Mean nearest-neighbour distance, Young's modulus and bulk modulus for a set of crystals that contain caesium

Listed below are the calculated mean nearest-neighbour distance, Young's modulus and bulk modulus of 15 crystals that contain caesium. The calculations were done with PBEsol in VASP.

| crystal | mean nearest-neighbour distance (Å) | Young's modulus (GPa) | bulk modulus (GPa) |
|---|---|---|---|
| Cs3Ba (Fm-3m) | 4.903 | 4 | 3.2 |
| CsBa3 (Fm-3m) | 4.384 | 7 | 6.3 |
| CsNa2 (P6_3/mmc) | 4.048 | 7 | 4.7 |
| CsRb3I2Br2 (I4mm) | 3.649 | 20 | 14.8 |
| Cs3Br2Cl (P-3m1) | 3.603 | 24 | 16.6 |
| CsLiBr2 (P4/mmm) | 3.348 | 18 | 15.5 |
| CsH (rock salt) | 3.131 | 18 | 10.2 |
| CsKCl2 (Cmcm) | 3.117 | 14 | 15.5 |
| Cs2AgAsCl6 (P4/mmm) | 2.710 | 39 | 29.9 |
| Cs2NaYF6 (Fm-3m) | 2.385 | 50 | 36.6 |
| Cs2InAgF6 (Fm-3m) | 2.345 | 38 | 47.8 |
| CsRbKCrF6 (F-43m) | 2.222 | 46 | 40.7 |
| Cs2PdF6 (Fm-3m) | 2.200 | 19 | 17.3 |
| CsKPdF6 (F-43m) | 2.176 | 19 | 17.7 |
| Cs2IBrO6 (Cm) | 2.036 | 32 | 20.6 |

The mean nearest-neighbour distance is largest for Cs3Ba (4.903 Å) and smallest for Cs2IBrO6 (2.036 Å). Looking down the table, one sees that the bulk modulus mostly runs opposite to the mean nearest-neighbour distance: crystals with a larger mean nearest-neighbour distance usually have a lower bulk modulus. A comparison of Cs2InAgF6 with Cs2IBrO6 runs against this tendency: Cs2InAgF6 has a larger mean nearest-neighbour distance (2.345 Å against 2.036 Å), and yet its bulk modulus, 47.8 GPa, is higher than the 20.6 GPa of Cs2IBrO6. The mean nearest-neighbour distance hardly distinguishes CsRbKCrF6 (2.222 Å) from Cs2PdF6 (2.200 Å), but the bulk modulus does: 40.7 GPa against 17.3 GPa.